**Table of maximum gap near the Fermi level, change in volume per atom and distance to the site's neighbours for point defects in crystals that contain oxygen**

This table contains 11 point defects in crystals that contain oxygen. For each, the maximum gap near the Fermi level, change in volume per atom and distance to the site's neighbours were calculated with PBEsol in the unnamed plane-wave code.

| crystal | crystal structure | defect | max. gap near the Fermi level (eV) | change in volume (%) | mean distance to neighbours (Å) |
|---|---|---|---|---|---|
| GaInO3 | P6_3/mmc | 7.14% Al | 1.56 | −0.39 | 1.878 |
| SiO2 | rutile | Mg-doped, cell of 48 atoms | 5.21 | 1.95 | 1.943 |
| SrTiO3 | cubic perovskite | F-doped, cell of 40 atoms | 1.95 | 0.53 | 2.057 |
| Ta3NbN4O4 | Cm | Mo-doped, cell of 48 atoms | 1.44 | −0.28 | 2.018 |
| Al4CO4 | Cmc2_1 | 3.12% S | 2.73 | 0.89 | 2.226 |
| SiGeO4 | Cmmm | F-doped, cell of 24 atoms | 2.15 | 3.87 | 2.008 |
| ZrO2 | Pca2_1 | 25% Ca | 3.53 | 5.71 | 2.345 |
| CaGe2O5 | Pbam | Se-doped, cell of 32 atoms | 1.16 | 6.03 | 2.306 |
| GeO2 | P3_121 | P-doped, cell of 27 atoms | 3.19 | 0.25 | 1.553 |
| LiNbO3 | R3c | Au-doped, cell of 40 atoms | 2.30 | 2.80 | 2.522 |
| SnO2 | rutile | 6.25% As | 0.42 | 6.71 | 2.482 |

Of all entries, SnO2 with 6.25% As has the largest change in volume per atom (6.71 %) and GaInO3 with 7.14% Al the smallest change in volume per atom (−0.39 %). In most cases, a larger change in volume per atom goes with a larger distance to the site's neighbours. F-doped SiGeO4 and Al4CO4 with 3.12% S depart from this tendency. The change in volume per atom of F-doped SiGeO4 is larger (3.87 % against 0.89 %), but its distance to the site's neighbours is smaller (2.008 Å against 2.226 Å).